# Crystals of space group R-3m: formation energies

Listed here are 10 crystals of space group R-3m together with their formation energies. The values were computed with PBE in CP2K 2026.2. Unlike the other columns, the mean atomic mass was not calculated but derived from the formula.

```
crystal,mean atomic mass (u),formation energy (eV/atom)
Y2Sc5N7,35.8,-1.90
Mg6CuS7,31.0,-1.19
Ti3Si3N8,24.3,-1.01
ZrCdN2,57.9,-0.74
ZrVC2,41.5,-0.62
Mg2Ni3P,42.6,-0.44
PdPt,150.8,-0.03
Cu3AgSe2,76.1,0.00
Cu3Ir,95.7,0.06
Ga4C,58.2,0.42
```

As a tendency, the crystals whose mean atomic mass is higher also show a higher formation energy. Against the tendency, PdPt shows a higher mean atomic mass than Ga4C (150.8 u against 58.2 u) together with a lower formation energy (-0.03 eV/atom against 0.42 eV/atom).